## Results for crystals of four elements: minimum optical phonon frequency, maximum zone-centre phonon frequency without LO shift and minimum direct gap

Here are 6 crystals of four elements. For each one we give the minimum optical phonon frequency, maximum zone-centre phonon frequency without LO shift and minimum direct gap, calculated with PBE in CP2K.

| crystal | structure | min. optical phonon at Γ (cm⁻¹) | max. phonon at Γ, no LO shift (cm⁻¹) | minimum direct gap (eV) |
|---|---|---|---|---|
| GeSnTeS | R3m | 58.5 | 198.50 | 0.472 |
| HfCu2HgS4 | I-42m | 39.4 | 359.93 | 0.783 |
| Al3GaSb2P2 | P-4m2 | −151.6 | 393.38 | 0.798 |
| AlInAsP | Pmn2_1 | 42.9 | 394.06 | 0.652 |
| YScInN3 | P3m1 | 97.8 | 574.06 | 2.062 |
| AlGaN2O8 | C2 | 126.0 | 986.05 | 4.112 |

AlGaN2O8 has the largest minimum direct gap in the table, at 4.112 eV. GeSnTeS has the smallest minimum direct gap, at 0.472 eV. Compare the minimum direct gap with the maximum zone-centre phonon frequency without LO shift. On the whole, a larger minimum direct gap comes with a higher maximum zone-centre phonon frequency without LO shift. Take HfCu2HgS4 and AlInAsP. The minimum direct gap of HfCu2HgS4 is larger, 0.783 eV against 0.652 eV. But its maximum zone-centre phonon frequency without LO shift is lower, 359.93 cm⁻¹ against 394.06 cm⁻¹. Look at the table of phonon frequencies. A negative value there stands for an imaginary frequency. An imaginary frequency means the structure is not stable in this form.